The table lists the maximum shift of a host atom and defect formation energy of 13 boron interstitials, which we calculate with r2SCAN in the unnamed plane-wave code.

| crystal | crystal structure | defect | max. shift of a host atom (Å) | defect formation energy (eV) |
|---|---|---|---|---|
| In | R-3m | B interstitial, cell of 28 atoms | 0.11 | 1.986 |
| Pd | I4/mmm | B interstitial, +1% biaxial strain in the (001) plane, cell of 28 atoms | 0.08 | −1.166 |
| Ti8C5 | R-3m | B interstitial, cell of 27 atoms | 0.08 | −0.551 |
| Ti3MoN2 | Imm2 | B interstitial, −3% biaxial strain in the (001) plane, cell of 31 atoms | 0.11 | −0.570 |
| Tl | hcp | B interstitial, −1% biaxial strain in the (0001) plane, cell of 37 atoms | 0.08 | 2.727 |
| ZrAs | P6_3/mmc | B interstitial, cell of 33 atoms | 0.13 | 2.542 |
| GaFe3Ge2 | P6/mmm | B interstitial, cell of 37 atoms | 0.37 | 2.245 |
| HfTiMo2Si4 | C2/m | B interstitial, cell of 33 atoms | 0.27 | 0.552 |
| Zr2InC | P6_3/mmc | B interstitial, cell of 33 atoms | 0.15 | 1.681 |
| LaPtBi | half-Heusler | B interstitial, cell of 25 atoms | 0.14 | 3.433 |
| Ba2Hg3Pd7O14 | C2/m | B interstitial, cell of 27 atoms | 1.24 | −1.507 |
| PdGe | Pnma | B interstitial, cell of 33 atoms | 0.30 | 2.723 |
| ThIr2Si2 | P4/nmm | B interstitial, cell of 31 atoms | 0.33 | 1.713 |

- The largest value of the defect formation energy belongs to the B interstitial in LaPtBi (3.433 eV) and the smallest to the B interstitial in Ba2Hg3Pd7O14 (−1.507 eV).
- For these crystals, knowing the defect formation energy tells us little about the maximum shift of a host atom.
- The mean defect formation energy is −0.190 eV among the 3 crystals that contain titanium and 1.638 eV among the others.

The defects are neutral, and their energies refer to atoms exchanged with the pure elements.